# Density of states near the Fermi level, distance to the site's neighbours and change in volume per atom of point defects in crystals that contain niobium

For 8 point defects in crystals that contain niobium, the density of states near the Fermi level, distance to the site's neighbours and change in volume per atom were computed at the PBEsol level in the unnamed plane-wave code and are listed here.

```
crystal	crystal structure	defect	DOS within 0.4 eV of the Fermi level (states/eV per atom)	mean distance to neighbours (Å)	change in volume (%)
NbN	WC type	12.5% Mo	0.2	2.192	-0.99
TaNb3Al12	P2/m	Ni-doped, cell of 32 atoms	0.4	2.773	-0.59
Ta2Nb4C3	Cm	W-doped, cell of 27 atoms	0.4	2.140	-0.71
Nb2C	CdI2 type	O-doped, cell of 27 atoms	0.5	2.208	-0.09
NbIr3	Cu3Au type	4.17% Co	0.5	2.713	-0.71
Nb3Te	Pm-3n	Se-doped, cell of 32 atoms	0.5	2.879	-0.96
Ta2NbW5	P2/m	25% Hf	0.6	2.797	0.81
Nb	bcc	Ru-doped, cell of 32 atoms	1.3	2.777	-0.90
```

As a tendency, a higher density of states near the Fermi level went with a larger distance to the site's neighbours in this table. The trend did not hold for O-doped Nb2C and Ni-doped TaNb3Al12: O-doped Nb2C had the higher density of states near the Fermi level (0.5 states/eV per atom, against 0.4 states/eV per atom for Ni-doped TaNb3Al12), but its distance to the site's neighbours, 2.208 Å, was smaller than that of Ni-doped TaNb3Al12, 2.773 Å. At the top of the range for distance to the site's neighbours was Se-doped Nb3Te with 2.879 Å. At the bottom was W-doped Ta2Nb4C3 with 2.140 Å.